The volume per atom and lattice parameter b given here for 12 crystals of space group C2/m that contain boron are results of LDA calculations run in CP2K 2026.2.

| crystal | volume per atom (Å³) | b (Å) |
|---|---|---|
| AlB2N3 | 10.02 | 2.6354 |
| GaB2N3 | 10.27 | 2.6600 |
| InB2N3 | 10.24 | 2.6752 |
| AlBN2 | 10.42 | 2.7235 |
| B2PN | 11.90 | 2.8023 |
| MnCrB8 | 7.06 | 2.8511 |
| CoNi2B3 | 7.53 | 2.8577 |
| CrMoB8 | 7.70 | 2.8729 |
| CrFeB8 | 7.06 | 2.9091 |
| CrNiB8 | 7.29 | 2.9337 |
| AlBP2 | 15.18 | 3.3995 |
| AlBAs2 | 17.56 | 3.5694 |

AlBAs2 has the largest lattice parameter b in the set, 3.5694 Å, while AlB2N3 has the smallest lattice parameter b, 2.6354 Å. Sorting by the volume per atom gives no clear order in the lattice parameter b. Averaged over the 5 crystals that contain nitrogen, the lattice parameter b is 2.6993 Å. The remaining crystals average 3.0562 Å. Along the series AlB2N3 2.6354 Å, GaB2N3 2.6600 Å, InB2N3 2.6752 Å, each step down the group raises the lattice parameter b.